A table of electron affinity, band gap and ionisation energy for films that contain indium

The table below collects the electron affinity, band gap and ionisation energy for 8 films that contain indium, computed with HSE03 in VASP 6.6.1. Before any of these calculations, the crystal structures had been relaxed with PBE, which is another method.

```
crystal          crystal structure    film  electron affinity (eV)  band gap (eV)  ionisation energy (eV)
GaIn2SbAs2(010)               Imm2  13.1 Å                   3.949          0.879                   4.828
In2AsP(11-20)                 P3m1   4.3 Å                   3.364          2.395                   5.759
In3AsP2(100)                 I-4m2   8.5 Å                   3.853          1.528                   5.381
In2PN(11-20)                  P3m1   9.7 Å                   4.707          0.575                   5.282
InSb(110)              zinc blende  18.8 Å                   4.130          0.638                   4.769
InP(10-10)                wurtzite  10.9 Å                   3.929          1.505                   5.434
In3Sb2As(100)                I-4m2   4.6 Å                   3.797          1.309                   5.106
GaInAs2(11-20)                P3m1   8.4 Å                   3.812          1.591                   5.403
```

On the whole, electron affinity and band gap pull in opposite directions, in the sense that crystals whose electron affinity is larger mostly have a smaller band gap. One exception is In3AsP2(100) against In3Sb2As(100): In3AsP2(100) has the larger electron affinity (3.853 eV against 3.797 eV), yet its band gap is larger, 1.528 eV against 1.309 eV. Split the table into the 5 crystals that contain arsenic and the others, and the mean band gap is 1.540 eV for the first group and 0.906 eV for the second. If we look down the band gap column, In2AsP(11-20) has the largest band gap, 2.395 eV, while In2PN(11-20) has the smallest band gap, 0.575 eV.